Table of Debye temperature and lattice parameter a for crystals of space group Pmmm that contain palladium

This table gives Debye temperature and lattice parameter a for 10 crystals of space group Pmmm that contain palladium, all values calculated with SevenNet-0 in SevenNet.

| crystal | elastic Debye temperature (K) | a (Å) |
|---|---|---|
| Co2NiPd | 379.17 | 2.60 |
| Fe2Ni5Pd | 355.25 | 3.54 |
| Fe2CoNi4Pd | 338.10 | 3.57 |
| FeCoNiPd | 329.55 | 3.49 |
| Co2PdPt | 311.66 | 2.67 |
| AlCuPd2 | 263.07 | 3.38 |
| FeCoAuPd | 262.73 | 3.75 |
| InNiCuPd | 247.14 | 3.65 |
| NiCuPdSb | 187.05 | 3.80 |
| Cu2AuPd6Sn3 | 185.43 | 3.80 |

The Debye temperature broadly runs against the lattice parameter a: crystals whose lattice parameter a is larger mostly have a lower Debye temperature. The tendency does not hold for Fe2Ni5Pd and Co2PdPt: the lattice parameter a of Fe2Ni5Pd is larger (3.54 Å against 2.67 Å), while its Debye temperature is higher (355.25 K against 311.66 K).

The comparison of Fe2CoNi4Pd with AlCuPd2 also runs counter to the tendency. The lattice parameter a of Fe2CoNi4Pd is larger (3.57 Å against 3.38 Å), while its Debye temperature (338.10 K) is higher than that of AlCuPd2 (263.07 K). The mean lattice parameter a is 3.22 Å for the 5 crystals that contain cobalt and 3.63 Å for the remainder.

Calculations of this kind do not show whether all of these crystals can be made, and some exist only on paper.